The table lists the elastic constant C44, mean nearest-neighbour distance, elastic constant C13 and transverse speed of sound of 17 crystals of three elements, calculated with PET-OMat-S in UPET.

```
crystal,structure,C44 (GPa),mean nearest-neighbour distance (Å),C13 (GPa),transverse speed of sound (km/s)
Fe5Ni2Pt3,P4/mmm,121,2.574,144.0,2.750
TiWSi2,R-3m,96,2.520,128.6,2.485
InFePd6,P4/mmm,74,2.748,128.1,2.165
InCo2Ni,I4/mmm,66,2.622,124.7,2.228
ZrGeN2,P4/mmm,48,2.301,105.2,3.500
Mn4GeS8,F-43m,40,2.243,84.8,2.952
Pb2TeSe,R-3m,32,3.164,38.3,1.550
GaIn5P6,P3m1,28,2.528,29.5,2.699
In6Sb5P,P-4m2,26,2.811,31.5,1.905
Si2Ge3Sn3,P3m1,25,2.559,29.4,2.400
In7As6P,R3,23,2.647,25.7,2.261
ScIn3Pt2,R3m,21,2.759,72.0,1.566
Ge6SnPb,P3m1,11,2.582,36.4,1.675
Mg2TeS,R3m,10,2.557,27.5,2.110
Cd2TeS,R3m,9,2.647,28.5,1.545
ScAlP2,P3m1,9,2.429,55.9,2.519
Li2HgI4,P-42m,7,2.804,9.5,1.008
```

The highest elastic constant C13 in the set belonged to Fe5Ni2Pt3, at 144.0 GPa, while Li2HgI4 had the lowest elastic constant C13, at 9.5 GPa. A tendency was seen for the elastic constant C44 to be higher in crystals with a higher elastic constant C13. An exception was ScAlP2, whose elastic constant C13 of 55.9 GPa exceeded the 29.4 GPa of Si2Ge3Sn3, while its elastic constant C44 of 9 GPa was lower than the 25 GPa of Si2Ge3Sn3. Another exception concerned ScIn3Pt2 and GaIn5P6. The elastic constant C13 of ScIn3Pt2, 72.0 GPa, was higher than the 29.5 GPa of GaIn5P6, whereas its elastic constant C44, 21 GPa, was lower than the 28 GPa found for GaIn5P6. Grouping the crystals showed that the 3 that contain tellurium had an average elastic constant C13 of 31.4 GPa, while the remaining ones had an average of 71.8 GPa.